Computed degree of spin polarisation near the Fermi level and density of states near the Fermi level of crystals that contain sulfur

We report the degree of spin polarisation near the Fermi level and density of states near the Fermi level of 6 crystals that contain sulfur. All values were computed with optB88-vdW in VASP. Structural relaxation preceded these calculations and used PBE+D3(BJ).

| crystal | structure | degree of spin polarisation (%) | DOS within 0.2 eV of the Fermi level (states/eV per atom) |
|---|---|---|---|
| VFeSe2S2 | P-6m2 | 31.6 | 0.54 |
| HfVS4 | P2/m | 84.8 | 0.47 |
| VWSe2S2 | P-6m2 | 43.5 | 0.44 |
| VMoS4 | P-6m2 | 37.3 | 0.33 |
| VPtS4 | C2/m | 75.1 | 0.36 |
| VSnS4 | P2/m | 56.6 | 0.46 |

The degree of spin polarisation near the Fermi level reaches its maximum of 84.8 % for HfVS4. Its minimum, 31.6 %, belongs to VFeSe2S2. The table gives no clear link between the density of states near the Fermi level and the degree of spin polarisation near the Fermi level.